### Computed density and net spin moment per atom for crystals of space group Fm-3m

For 12 crystals of space group Fm-3m we calculated the density and net spin moment per atom with PBEsol, using VASP. The results are collected in the table below.

| crystal | density (g/cm³) | net moment per atom (μB) |
|---|---|---|
| Ca2NiMoO6 | 4.812 | 0.200 |
| Mg2TaFeO6 | 5.860 | 0.101 |
| Fe3Mo | 9.209 | 1.387 |
| Zr3V | 6.780 | 0.465 |
| La2TiVO6 | 6.716 | 0.164 |
| EuPt3 | 17.237 | 1.621 |
| Ba2NiMoO6 | 6.792 | 0.200 |
| Ru3Si | 10.390 | 0.392 |
| K2AgMoBr6 | 4.205 | 0.300 |
| EuAg3 | 9.465 | 1.729 |
| Sr2NiMoO6 | 5.930 | 0.200 |
| Fe3Co | 8.561 | 2.268 |

The table shows a positive tendency between net spin moment per atom and density. A larger net spin moment per atom mostly comes with a higher density. K2AgMoBr6 and La2TiVO6 go against this tendency. The net spin moment per atom of K2AgMoBr6 (0.300 μB) is larger than that of La2TiVO6 (0.164 μB), yet its density (4.205 g/cm³) is lower than the density of La2TiVO6 (6.716 g/cm³). Fe3Co and Ru3Si are a further exception. The net spin moment per atom is larger for Fe3Co (2.268 μB) than for Ru3Si (0.392 μB), but the density does not follow, since 8.561 g/cm³ for Fe3Co is lower than 10.390 g/cm³ for Ru3Si. Group the rows into the 5 crystals that contain oxygen and the rest. The first group has a mean net spin moment per atom of 0.173 μB, the second a mean of 1.166 μB.